This table gives calculated values, not measured ones: the band gap and formation energy of 10 crystals that contain aluminium, obtained with LDA in Quantum ESPRESSO.

<table>
<tr><th>crystal</th><th>structure</th><th>band gap (eV)</th><th>formation energy (eV/atom)</th></tr>
<tr><td>NbAl</td><td>P-3m1</td><td>0.00</td><td>−0.007</td></tr>
<tr><td>Al3GaTe4</td><td>I-42m</td><td>0.00</td><td>−0.118</td></tr>
<tr><td>AlSb</td><td>zinc blende</td><td>1.12</td><td>−0.151</td></tr>
<tr><td>Al2W3Mo3</td><td>R32</td><td>0.00</td><td>−0.173</td></tr>
<tr><td>AlGa4In3As8</td><td>Pm</td><td>0.15</td><td>−0.275</td></tr>
<tr><td>AlInAsP</td><td>Pm</td><td>0.94</td><td>−0.347</td></tr>
<tr><td>Al4AsP3</td><td>P-43m</td><td>1.12</td><td>−0.566</td></tr>
<tr><td>AlCuSe2</td><td>I-42d</td><td>0.98</td><td>−0.610</td></tr>
<tr><td>Al2GaN3</td><td>P6_3mc</td><td>3.38</td><td>−1.407</td></tr>
<tr><td>Sc2Al2InN5</td><td>C2/m</td><td>1.10</td><td>−1.471</td></tr>
</table>

In general, the band gap falls as the formation energy rises, although not in every case. The tendency does not hold between AlSb and AlInAsP: the formation energy is −0.151 eV/atom for AlSb and −0.347 eV/atom for AlInAsP, but the band gap is 1.12 eV for AlSb and 0.94 eV for AlInAsP, so AlSb has the larger band gap. These results do not establish that every crystal listed can be synthesised. Some are known only as calculated structures.